# Computed formation energy and mean nearest-neighbour distance for crystals that contain tungsten

The table that follows gathers 12 crystals that contain tungsten together with their formation energy and mean nearest-neighbour distance. The values are not measured but calculated, with LDA as implemented in SIESTA.

| crystal | structure | formation energy (eV/atom) | mean nearest-neighbour distance (Å) |
|---|---|---|---|
| ScHfW2Mo2 | Imm2 | -0.070 | 2.78 |
| Nb3WTe8 | Imm2 | -0.314 | 2.76 |
| NbWTe2Se2 | P3m1 | -0.436 | 2.63 |
| VW2MoSi8 | P2/m | -0.502 | 2.55 |
| Ti3Al2W3C4 | P-3m1 | -0.583 | 2.20 |
| TaW3Se6S2 | Pm | -0.722 | 2.50 |
| Ta4NbWC2N4 | Imm2 | -1.265 | 2.06 |
| Ta2WMoS8 | Cm | -1.310 | 2.41 |
| WGeO5 | I4mm | -1.931 | 1.81 |
| ZrHf2TiWN5 | Imm2 | -2.022 | 2.17 |
| Nb3WO8 | Cmmm | -2.821 | 1.99 |
| BaCaW2O8 | I-4 | -3.027 | 1.91 |

No crystal in the table exceeds ScHfW2Mo2 in formation energy (-0.070 eV/atom), and none falls below BaCaW2O8 (-3.027 eV/atom). By and large, mean nearest-neighbour distance and formation energy move in the same direction in this table. A counterexample: Nb3WO8 (mean nearest-neighbour distance 1.99 Å, formation energy -2.821 eV/atom) and WGeO5 (mean nearest-neighbour distance 1.81 Å, formation energy -1.931 eV/atom). The mean nearest-neighbour distance of Nb3WO8 is larger, yet its formation energy is lower.